## Point defects in crystals that contain silicon and their calculated gap between filled and empty levels and maximum atomic spin moment

The table lists the gap between filled and empty levels and maximum atomic spin moment of 17 point defects in crystals that contain silicon, all calculated with PBEsol in GPAW. The atoms sit where a prior r2SCAN relaxation put them.

```
crystal      crystal structure                      defect  gap between filled and empty levels (eV)  max. spin moment of an atom (μB)
Mg2SiSnO6                   R3  Sb-doped, cell of 40 atoms                                     0.000                             0.203
SiGe5N8                    I-4                     6.25% O                                     0.000                             0.195
In2Si2O7                  C2/m  As-doped, cell of 44 atoms                                     0.584                             0.282
Si2GeO6                     C2                      25% Ga                                     0.044                             0.143
HfSi2SnO8                I-4m2                      25% In                                     0.000                             0.065
BeSiN2                  Pna2_1  Bi-doped, cell of 64 atoms                                     0.322                             0.122
ZnSiO3                     R-3  Au-doped, cell of 40 atoms                                     0.000                             0.494
Si2Ge3SnN8                  Pm                     6.25% C                                     0.279                             0.230
MgSiO3                    Cmcm                      25% Bi                                     0.351                             0.280
BeAg2SiS4                  I-4  Sb-doped, cell of 40 atoms                                     0.000                             0.098
CdCuAgSiTe4                I-4   V-doped, cell of 40 atoms                                     0.115                             1.335
SiC                         Cm  Sb-doped, cell of 32 atoms                                     0.125                             0.101
SiO2                  P4_12_12  Cd-doped, cell of 24 atoms                                     0.141                             0.291
TiSiC2                    P3m1  Fe-doped, cell of 48 atoms                                     0.000                             2.577
SnSiO4                    Cmmm                     6.25% N                                     0.929                             0.315
Si5GeN8                     Pm                     12.5% C                                     0.037                             0.228
MgCu2SiS4               Pmn2_1  Cl-doped, cell of 32 atoms                                     0.374                             0.233
```

The maximum atomic spin moment spans from HfSi2SnO8 with 25% In, at 0.065 μB, to Fe-doped TiSiC2, at 2.577 μB. In this table, gap between filled and empty levels and maximum atomic spin moment show no clear relation.